**Crystals that contain lanthanum: density and mean nearest-neighbour distance**

Here you will find calculated values of the density and mean nearest-neighbour distance for 10 crystals that contain lanthanum. The calculations were done with WC in Quantum ESPRESSO 7.5. The mean atomic mass needs no calculation. It is given by the formula of each crystal.

```
crystal    structure  mean atomic mass (u)  density (g/cm³)  mean nearest-neighbour distance (Å)
LaScO3          P3m1                 46.37             5.68                                2.177
LaPt5         P6/mmm                185.72            16.75                                2.760
LaAgNCl          R3m                 74.06             6.21                                2.586
LaRh3B         Pm-3m                 91.69            10.00                                2.295
NaLaHf2O6     P4/mmm                 61.49             7.52                                2.197
LaGa2         P6/mmm                 92.79             6.65                                2.748
LaTi2BiO6        R32                 53.96             7.44                                2.083
LaTe       rock salt                133.25             6.76                                3.198
LaSi2         P4_132                 65.03             4.98                                2.618
La2Br3Cl3        P-6                 77.99             4.64                                2.984
```

- In most cases, a crystal whose mean atomic mass is higher also has a mean nearest-neighbour distance that is larger, although there are exceptions.
- LaRh3B and LaSi2 go against this tendency. The mean atomic mass of LaRh3B (91.69 u) is higher than that of LaSi2 (65.03 u), yet its mean nearest-neighbour distance (2.295 Å) is smaller than the mean nearest-neighbour distance of LaSi2 (2.618 Å).
- The largest mean nearest-neighbour distance in the table belongs to LaTe, at 3.198 Å. The smallest belongs to LaTi2BiO6, at 2.083 Å.